## Longitudinal speed of sound, minimum optical phonon frequency and elastic constant C44 for a set of crystals of space group P-4m2

Here you will find 9 crystals of space group P-4m2, each with its longitudinal speed of sound, minimum optical phonon frequency and elastic constant C44. None of these values are measured. They come from PBEsol calculations run in Quantum ESPRESSO 7.5.

<table>
<tr><th>crystal</th><th>longitudinal speed of sound (km/s)</th><th>min. optical phonon at Γ (cm⁻¹)</th><th>C44 (GPa)</th></tr>
<tr><td>Zn3HgSe4</td><td>3.9</td><td>25.9</td><td>33</td></tr>
<tr><td>HgCdSe2</td><td>3.2</td><td>26.1</td><td>22</td></tr>
<tr><td>SiGe2Pb</td><td>4.0</td><td>46.5</td><td>37</td></tr>
<tr><td>In2SbP</td><td>4.0</td><td>46.5</td><td>31</td></tr>
<tr><td>Al4Sb3As</td><td>4.9</td><td>56.0</td><td>39</td></tr>
<tr><td>Ge3C</td><td>5.8</td><td>95.7</td><td>84</td></tr>
<tr><td>GaInN2</td><td>6.2</td><td>145.6</td><td>104</td></tr>
<tr><td>InAlN2</td><td>7.0</td><td>201.7</td><td>110</td></tr>
<tr><td>Al2CS</td><td>8.8</td><td>219.6</td><td>83</td></tr>
</table>

Across the table, a higher minimum optical phonon frequency tends to go with a higher longitudinal speed of sound. Compare HgCdSe2 with Zn3HgSe4. Although HgCdSe2 has the higher minimum optical phonon frequency (26.1 cm⁻¹, against 25.9 cm⁻¹), its longitudinal speed of sound of 3.2 km/s is lower than the 3.9 km/s of Zn3HgSe4.